## Computed values for crystals that contain indium: Fermi velocity and shear modulus

The table below lists the Fermi velocity and shear modulus of 11 crystals that contain indium, all calculated with r2SCAN in the unnamed code.

```
crystal,structure,mean Fermi velocity (×10⁵ m/s),shear modulus (GPa)
In2Pt,antifluorite,11.9,31.32
In3Pb,Cmmm,11.5,5.00
In2CuAu,P-3m1,10.3,17.78
InSb,rock salt,9.6,20.06
In2TeSe,P4/mmm,9.0,23.41
InS,rock salt,7.9,12.05
InAs,rock salt,7.9,32.51
YInCu2,Heusler,7.2,41.68
MnInNiRh,Pmmm,5.3,60.32
InMo,CsCl type,5.1,47.14
InPt3,Cu3Au type,4.2,70.59
```

As a broad tendency, the crystals with the higher shear modulus are those with the lower Fermi velocity, but the tendency admits exceptions. In2Pt is an exception: its shear modulus is higher than that of InS (31.32 GPa against 12.05 GPa), yet its Fermi velocity is higher, 11.9 ×10⁵ m/s against 7.9 ×10⁵ m/s. The highest Fermi velocity in the table belongs to In2Pt (11.9 ×10⁵ m/s), the lowest to InPt3 (4.2 ×10⁵ m/s).